Calculated values of volume per atom and isotopically pure lattice thermal conductivity at 300 K for crystals that contain tellurium

In the following table you will find 6 crystals that contain tellurium together with their volume per atom and isotopically pure lattice thermal conductivity at 300 K. All of these numbers were calculated with rVV10 in the unnamed code.

```json
[
  {"crystal": "WTe2 (R3m)", "volume per atom (Å³)": 26.8, "lattice thermal conductivity at 300 K, single isotopes (W/(m K))": 14.5},
  {"crystal": "MoTe2 (P6_3mc)", "volume per atom (Å³)": 26.8, "lattice thermal conductivity at 300 K, single isotopes (W/(m K))": 13.5},
  {"crystal": "AsTeI (P3m1)", "volume per atom (Å³)": 32.9, "lattice thermal conductivity at 300 K, single isotopes (W/(m K))": 2.8},
  {"crystal": "PTeI (P3m1)", "volume per atom (Å³)": 30.6, "lattice thermal conductivity at 300 K, single isotopes (W/(m K))": 2.2},
  {"crystal": "BiTeI (P3m1)", "volume per atom (Å³)": 39.1, "lattice thermal conductivity at 300 K, single isotopes (W/(m K))": 2.1},
  {"crystal": "SbTeI (P3m1)", "volume per atom (Å³)": 37.3, "lattice thermal conductivity at 300 K, single isotopes (W/(m K))": 2.0}
]
```

Of all the crystals here, WTe2 has the highest isotopically pure lattice thermal conductivity at 300 K (14.5 W/(m K)), while SbTeI has the lowest (2.0 W/(m K)). As a tendency, the volume per atom falls as the isotopically pure lattice thermal conductivity at 300 K rises in this table. The tendency does not hold for AsTeI and PTeI. The isotopically pure lattice thermal conductivity at 300 K of AsTeI is 2.8 W/(m K) and that of PTeI is 2.2 W/(m K), but the volume per atom of AsTeI, 32.9 Å³, is larger than the 30.6 Å³ of PTeI. Going down a group does not change the isotopically pure lattice thermal conductivity at 300 K in one direction here: PTeI 2.2 W/(m K), AsTeI 2.8 W/(m K), SbTeI 2.0 W/(m K), BiTeI 2.1 W/(m K).